The volume per atom, longitudinal speed of sound and density of crystals that contain tungsten

We calculated the volume per atom, longitudinal speed of sound and density of 12 crystals that contain tungsten with SevenNet-l3i5 in SevenNet. The table reports the results.

| crystal | structure | volume per atom (Å³) | longitudinal speed of sound (km/s) | density (g/cm³) |
|---|---|---|---|---|
| VW2N3 | R32 | 9.90 | 6.2 | 12.878 |
| NbCrWN3 | R32 | 10.01 | 6.1 | 10.253 |
| HfWCN | P4/mmm | 11.41 | 5.3 | 14.132 |
| Ti2NbWO8 | Immm | 11.60 | 7.0 | 5.968 |
| VWO5 | Cc | 11.74 | 5.2 | 6.358 |
| CrWSi4 | C2/m | 13.01 | 6.6 | 7.407 |
| WSeO6 | P4mm | 13.57 | 5.3 | 5.487 |
| TaFe2W | Heusler | 13.99 | 4.3 | 14.134 |
| WSiGe | I4mm | 14.50 | 5.6 | 10.864 |
| FeW3 | Fm-3m | 15.28 | 4.5 | 16.506 |
| GaW4Se8 | F-43m | 20.88 | 3.7 | 8.791 |
| Cs2WCl6 | Fm-3m | 32.90 | 1.9 | 3.715 |

The longitudinal speed of sound ranges from 1.9 km/s for Cs2WCl6 to 7.0 km/s for Ti2NbWO8. The volume per atom and the longitudinal speed of sound broadly run in opposite directions. CrWSi4 and HfWCN form an exception. The volume per atom of CrWSi4 (13.01 Å³) is larger than that of HfWCN (11.41 Å³). Even so, the longitudinal speed of sound of CrWSi4 (6.6 km/s) is higher than that of HfWCN (5.3 km/s). A further exception appears when WSiGe is compared with VWO5. Here WSiGe shows the larger volume per atom (14.50 Å³ against 11.74 Å³). Yet its longitudinal speed of sound of 5.6 km/s is higher than the 5.2 km/s found for VWO5.